### Computed density and formation energy across crystals that contain lead

The table below lists the density and formation energy of 9 crystals that contain lead. All values were calculated with PBE in GPAW.

```json
[
  {"crystal": "GePb2C", "structure": "P-4m2", "density (g/cm³)": 8.021, "formation energy (eV/atom)": 0.9670},
  {"crystal": "MnCoCuPb", "structure": "F-43m", "density (g/cm³)": 10.579, "formation energy (eV/atom)": 0.3463},
  {"crystal": "Sn2Pb2TeSe2S", "structure": "Pmmm", "density (g/cm³)": 6.847, "formation energy (eV/atom)": -0.4259},
  {"crystal": "Pb2TeSe", "structure": "P4/mmm", "density (g/cm³)": 7.881, "formation energy (eV/atom)": -0.4514},
  {"crystal": "CdPbS2", "structure": "P4/mmm", "density (g/cm³)": 6.658, "formation energy (eV/atom)": -0.4666},
  {"crystal": "ZnPb2Se3", "structure": "P-3m1", "density (g/cm³)": 7.611, "formation energy (eV/atom)": -0.4681},
  {"crystal": "Pb5TeS4", "structure": "C2/m", "density (g/cm³)": 7.518, "formation energy (eV/atom)": -0.4989},
  {"crystal": "BaCdPbO4", "structure": "I4mm", "density (g/cm³)": 7.351, "formation energy (eV/atom)": -1.2529},
  {"crystal": "SrAl2PbO6", "structure": "P4/mmm", "density (g/cm³)": 6.597, "formation energy (eV/atom)": -2.1437}
]
```

The formation energy spans a range from -2.1437 eV/atom for SrAl2PbO6 up to 0.9670 eV/atom for GePb2C, which mark the lowest and highest values in the set. Looking down the table, you will see that a higher formation energy mostly comes with a higher density, although not in every case.

There are exceptions, ZnPb2Se3 among them. Its density (7.611 g/cm³) is higher than that of Sn2Pb2TeSe2S (6.847 g/cm³), while its formation energy (-0.4681 eV/atom) is lower than that of Sn2Pb2TeSe2S (-0.4259 eV/atom). A further case is Pb5TeS4 compared with CdPbS2: Pb5TeS4 has a higher density, 7.518 g/cm³ against 6.658 g/cm³, but a formation energy that is lower, -0.4989 eV/atom against -0.4666 eV/atom. Although the density of GePb2C (8.021 g/cm³) nearly matches that of Pb2TeSe (7.881 g/cm³), the formation energy of GePb2C is 0.9670 eV/atom, well away from the -0.4514 eV/atom of Pb2TeSe. Calculations of this kind do not tell whether all of these crystals can be made, and some of them exist only on paper.